### Table of point defects in crystals that contain indium with their maximum gap near the Fermi level and maximum atomic spin moment

Calculations with PBEsol+D3(BJ), run in GPAW, provide the maximum gap near the Fermi level and maximum atomic spin moment of the 7 point defects in crystals that contain indium in the table below. Before these calculations, the crystal structures were relaxed with PBEsol.

| crystal | crystal structure | defect | max. gap near the Fermi level (eV) | max. spin moment of an atom (μB) |
|---|---|---|---|---|
| AlGaIn2O6 | R3 | Hg-doped, cell of 40 atoms | 1.3 | 0.16 |
| InGaZnO4 | R3m | In vacancy, cell of 27 atoms | 1.4 | 0.31 |
| In4SbAs2P | Pmm2 | Sb vacancy, cell of 31 atoms | 0.2 | 0.05 |
| Ga5InN6 | Cm | Ga vacancy (site 5 of 5), cell of 35 atoms | 0.8 | 0.23 |
| Al3InO6 | R3 | Sn-doped, cell of 40 atoms | 2.8 | 0.25 |
| AlGaIn2N4 | Pc | In vacancy (site 2 of 2), cell of 31 atoms | 0.6 | 0.18 |
| Al2In2PN3 | Pm | In vacancy (next to 2 N and 2 P), −2.4% biaxial strain in the (001) plane, cell of 31 atoms | 0.4 | 0.17 |

As a rule, the maximum atomic spin moment is larger where the maximum gap near the Fermi level is larger. Hg-doped AlGaIn2O6 runs against this tendency: its maximum gap near the Fermi level is larger than that of the In vacancy in AlGaIn2N4 (1.3 eV against 0.6 eV), yet its maximum atomic spin moment is smaller (0.16 μB against 0.18 μB). The 3 crystals that contain oxygen have a mean maximum atomic spin moment of 0.24 μB, the others a mean of 0.16 μB. Of all entries, the In vacancy in InGaZnO4 has the largest maximum atomic spin moment, at 0.31 μB, and the Sb vacancy in In4SbAs2P the smallest maximum atomic spin moment, at 0.05 μB.